## Calculated density, formation energy and volume per atom of crystals that contain aluminium

This table holds calculated density, formation energy and volume per atom for 9 crystals that contain aluminium. The calculations were done in the unnamed code at the r2SCAN level. Mind that the mean atomic mass is not calculated here. It is fixed by the chemical formula.

```
crystal       structure  density (g/cm³)  formation energy (eV/atom)  mean atomic mass (u)  volume per atom (Å³)
Al3CuP2Se2        P-4m2             3.59                       −0.75                 45.55                 21.06
Al2Ga3In2BP8         Pm             3.82                       −0.41                 46.96                 20.40
Al8CoCuRu2       P4/mmm             4.63                       −0.42                 45.04                 16.14
Al3Ga5N8          I-4m2             5.10                       −1.01                 33.85                 11.01
Al5Fe3           P4/mmm             5.13                       −0.21                 37.81                 12.23
V2AlN          P6_3/mmc             5.17                       −0.89                 35.72                 11.48
SrAl2SnO6         I-42m             5.73                       −2.68                 35.63                 10.32
Al6Ni2CuPt         P3m1             6.18                       −0.66                 53.79                 14.46
Al2W             P6_222             8.66                       −0.03                 79.27                 15.19
```

As a rule, the mean atomic mass is higher where the formation energy is higher, though the rule is not strict. Compare Al5Fe3 with Al6Ni2CuPt. The formation energy of Al5Fe3 is higher (−0.21 eV/atom against −0.66 eV/atom), while its mean atomic mass is lower (37.81 u against 53.79 u), contrary to the tendency.